Below are the maximum zone-centre phonon frequency without LO shift, volume per atom and density of states near the Fermi level of 9 crystals of two elements. All values were calculated with PBE using the unnamed plane-wave code.

| crystal | structure | max. phonon at Γ, no LO shift (cm⁻¹) | volume per atom (Å³) | DOS within 0.2 eV of the Fermi level (states/eV per atom) |
|---|---|---|---|---|
| TaV2 | cubic Laves | 358 | 15.1 | 1.3 |
| CoPt | P4/mmm | 207 | 13.5 | 1.1 |
| CoH | rock salt | 661 | 6.3 | 0.6 |
| NbMo5 | P2/m | 258 | 16.1 | 0.5 |
| SiGe2 | fluorite | 215 | 20.0 | 0.5 |
| Ge2Sn | Pnnm | 209 | 24.3 | 0.5 |
| Mg3Ir | P6_3/mmc | 366 | 17.6 | 0.4 |
| GeSn3 | P-4m2 | 196 | 33.4 | 0.1 |
| Ge3Sn | C2/m | 254 | 26.9 | 0.1 |

- With 33.4 Å³, GeSn3 has the largest volume per atom listed, while CoH has the smallest at 6.3 Å³.
- As a rule, a larger volume per atom goes with a lower density of states near the Fermi level in this table, though not in every case.
- TaV2 and CoH go against this tendency. The volume per atom of TaV2 is larger (15.1 Å³ against 6.3 Å³), but its density of states near the Fermi level is higher (1.3 states/eV per atom against 0.6 states/eV per atom).
- The 3 crystals that contain tin have a mean volume per atom of 28.2 Å³, the others one of 14.8 Å³.